**Table of electron affinity, ionisation energy and band gap for films that contain gallium**

Listed below are 12 films that contain gallium with their electron affinity, ionisation energy and band gap. The values were calculated in VASP 6.6.1 at the LAK level. All crystals were taken in structures that had already been relaxed with PBE.

| crystal | crystal structure | film | electron affinity (eV) | ionisation energy (eV) | band gap (eV) |
|---|---|---|---|---|---|
| CaGaGeH(11-20) | P3m1 | 4.2 Å | 3.45 | 4.19 | 0.7 |
| GaInSb2(11-20) | P3m1 | 4.5 Å | 3.67 | 5.17 | 1.5 |
| Al3Ga3Bi2SbAs3(010) | Cm | 19.2 Å | 3.74 | 4.34 | 0.6 |
| Al2GaSb2As(11-20) | P3m1 | 8.6 Å | 3.87 | 5.08 | 1.2 |
| Ga2In3As5(100) | I-4m2 | 8.5 Å | 3.91 | 5.16 | 1.3 |
| GaIn4Sb3As2(11-20) | R3m | 9.0 Å | 3.92 | 4.90 | 1.0 |
| Al2GaAs2P(100) | Imm2 | 8.0 Å | 3.96 | 5.74 | 1.8 |
| AlGa2As3(100) | I-4m2 | 10.2 Å | 4.02 | 5.39 | 1.4 |
| GaAlP2(11-20) | R3m | 9.7 Å | 4.28 | 5.96 | 1.7 |
| GaN(110) | zinc blende | 4.8 Å | 4.28 | 5.81 | 1.5 |
| AlGaIn2As4(010) | Cm | 6.3 Å | 4.50 | 5.33 | 0.8 |
| Ga3B2N5(110) | – | 8 Å, B at the surface | 4.83 | 6.33 | 1.5 |

The band gap tended to follow the ionisation energy. Crystals whose ionisation energy was higher generally showed a larger band gap. The tendency did not hold for Ga3B2N5(110) and Al2GaAs2P(100). Ga3B2N5(110) had an ionisation energy of 6.33 eV and a band gap of 1.5 eV, while Al2GaAs2P(100) had 5.74 eV and 1.8 eV, so the higher ionisation energy came with the smaller band gap. Another exception concerned AlGa2As3(100) and GaInSb2(11-20). Although AlGa2As3(100) had the higher ionisation energy, at 5.39 eV against 5.17 eV, its band gap was smaller, at 1.4 eV against 1.5 eV for GaInSb2(11-20). Of the crystals in the table, Al2GaAs2P(100) had the largest band gap, at 1.8 eV, and Al3Ga3Bi2SbAs3(010) the smallest, at 0.6 eV.